Calculated net spin moments per atom for crystals that contain vanadium

This report covers 10 crystals that contain vanadium. Their net spin moments per atom were obtained from PW91 calculations carried out with SIESTA 5.4.2. We did not relax the structures with the same method. They had been relaxed with PBEsol before these calculations. The mean atomic mass in the table is not a result of the calculations but follows directly from the formula.

```
crystal           net moment per atom (μB)  mean atomic mass (u)
HfV (WC type)                         0.59                114.72
Hf4VCr2N7 (C2/m)                      0.53                 69.07
NaLiV2Se4 (P2/m)                      0.50                 55.96
La2VFeS6 (Fm-3m)                      0.42                 57.70
V2AlGaO6 (R3)                         0.40                 29.46
Y2V2S3O3 (P-4m2)                      0.38                 42.39
Mg14VGa (Amm2)                        0.20                 28.81
VMnC2 (Amm2)                          0.17                 32.48
TiVO4 (P-42_1m)                       0.17                 27.13
VWO5 (Amm2)                           0.11                 44.97
```

The largest net spin moment per atom belongs to HfV (0.59 μB), the smallest net spin moment per atom to VWO5 (0.11 μB). A larger net spin moment per atom is usually found in the crystals with a higher mean atomic mass, although not in every case. The tendency does not hold for VWO5 and V2AlGaO6. The mean atomic mass of VWO5 is higher, 44.97 u compared with 29.46 u, but its net spin moment per atom, 0.11 μB, is smaller than that of V2AlGaO6, 0.40 μB.